Crystals of space group P1 and their calculated formation energy and band gap

For 10 crystals of space group P1, the formation energy and band gap were calculated with PBE, using Quantum ESPRESSO 7.5, and the results are collected in the table. The column of mean atomic mass comes from the formula, not from the calculations.

| crystal | mean atomic mass (u) | formation energy (eV/atom) | band gap (eV) |
|---|---|---|---|
| Ca4Zr4S11O | 44.7 | -1.872 | 1.4 |
| Hf3WO8 | 70.6 | -2.935 | 0.0 |
| SiGe3N4O2 | 33.4 | -0.800 | 3.1 |
| GaIn3Se2S4 | 70.0 | -0.483 | 0.0 |
| Ga4Sb2AsP | 78.5 | -0.233 | 0.0 |
| ScGaIn2N4 | 50.0 | -0.441 | 1.1 |
| LuGaAg2O4 | 65.6 | -1.740 | 1.2 |
| Si2GeSn3O12 | 37.6 | -1.788 | 2.5 |
| Ga3In5O12 | 48.8 | -1.596 | 1.1 |
| Mg2WMoH4O10 | 27.4 | -1.930 | 4.2 |

As a rule, where the band gap is larger, the mean atomic mass is lower. The tendency does not hold for LuGaAg2O4 compared with Ga3In5O12. With 1.2 eV its band gap is larger than the 1.1 eV of Ga3In5O12, while its mean atomic mass of 65.6 u is higher than 48.8 u. The 7 crystals that contain oxygen have a mean band gap of 1.9 eV, the others one of 0.4 eV. Measured band gaps are usually larger than those calculated with PBE.